Computed maximum atomic spin moment and density of states near the Fermi level for a set of films that contain cobalt

Each of the 8 films that contain cobalt in the table has its maximum atomic spin moment and density of states near the Fermi level from a calculation with r2SCAN+rVV10, run in VASP. Before these calculations, all structures were relaxed with a different method, PBEsol.

```
crystal         crystal structure                     film  max. spin moment of an atom (μB)  DOS within 0.2 eV of the Fermi level (states/eV per atom)
CoNi(11-20)                  R-3m                    6.1 Å                              2.08                                                        0.9
ZrCo2Sn(110)              Heusler                    4.4 Å                              0.95                                                        0.8
Co3Si2(11-20)               P-6m2                    5.6 Å                              1.20                                                        0.7
Co3Ge2(11-20)               P-6m2                    7.8 Å                              1.49                                                        0.6
MnCo2Sb(110)              Heusler                    6.3 Å                              3.83                                                        0.6
Al3Co5Pt2(110)                  –  10 Å, Pt at the surface                              1.88                                                        0.6
CoNiSi2(110)                 Pmm2                    8.6 Å                              0.62                                                        0.5
CoSn2(101)                 I4/mcm                    4.1 Å                              1.41                                                        0.4
```

MnCo2Sb(110) has the largest maximum atomic spin moment in the table, 3.83 μB, and CoNiSi2(110) has the smallest, at 0.62 μB. No clear connection between the maximum atomic spin moment and the density of states near the Fermi level appears among these crystals.